The table lists the mean nearest-neighbour distance and surface energy of 13 films that contain titanium, all calculated with SevenNet-0 in SevenNet.

| crystal | crystal structure | film | mean nearest-neighbour distance (Å) | surface energy (J/m²) |
|---|---|---|---|---|
| TiAg2Au(110) | P4/mmm | 9.5 Å | 2.775 | 0.6 |
| Ti3Nb3Bi2(10-10) | R32 | 10.8 Å | 2.700 | 1.3 |
| TiGe2(100) | Fddd | 11.2 Å | 2.623 | 0.9 |
| ZrTiSi2(100) | Pmn2_1 | 5.6 Å | 2.544 | 1.8 |
| Ti2NbCN2(001) | Immm | 18.3 Å | 2.115 | 2.4 |
| Ti2SO(010) | Imm2 | 6.1 Å | 2.093 | 1.0 |
| TiN(001) | rock salt | 6.3 Å | 2.084 | 1.4 |
| HfTiN2(11-20) | P-6m2 | 4.5 Å | 2.059 | 2.3 |
| Ti2N(001) | I4_1/amd | 8.8 Å | 2.026 | 1.9 |
| HfTi4N4(001) | I4/m | 4.2 Å | 2.007 | 1.4 |
| TiTaO4(010) | Cmmm | 3.4 Å | 1.961 | 0.8 |
| Ti3Zn2O8(0001) | R-3m | 14.1 Å | 1.956 | 0.3 |
| ZrTiO4(100) | Pmn2_1 | 5.8 Å | 1.856 | 0.3 |

The surface energy does not follow the mean nearest-neighbour distance in any clear way here. A mean surface energy of 1.9 J/m² belongs to the 5 crystals that contain nitrogen, and one of 0.9 J/m² to all the others.